Calculated mean nearest-neighbour distance and surface energy of 10 films with (0001) faces. Method PET-OMat-S, program UPET.

```
crystal         crystal structure    film  mean nearest-neighbour distance (Å)  surface energy (J/m²)
Gd2O3(0001)                 P-3m1  17.9 Å                               2.3266                    0.7
LiIn2(0001)             CdI2 type   7.2 Å                               3.1130                    0.6
PdPt3Bi8(0001)                R-3  11.7 Å                               2.7737                    0.6
Al3Ni2(0001)                P-3m1  14.7 Å                               2.4284                    1.7
Ag3Au(0001)              P6_3/mmc   9.6 Å                               2.9230                    0.7
W3Mo(0001)                   R-3m   4.6 Å                               2.5001                    3.4
Ta2NbCo9(0001)              P-3m1  12.6 Å                               2.5335                    2.4
SiO2(0001)                 P3_221  16.3 Å                               1.6105                    2.2
K3P(0001)                P6_3/mmc  20.3 Å                               3.3483                    0.2
Ge(0001)                      hcp  12.5 Å                               2.8996                    0.4
```

Of all entries, W3Mo(0001) has the highest surface energy and K3P(0001) the lowest surface energy, with 3.4 J/m² and 0.2 J/m². Surface energy tends to fall as mean nearest-neighbour distance rises in this table. For Ta2NbCo9(0001) the mean nearest-neighbour distance is larger than for Gd2O3(0001) (2.5335 Å, 2.3266 Å), but the surface energy is higher (2.4 J/m², 0.7 J/m²).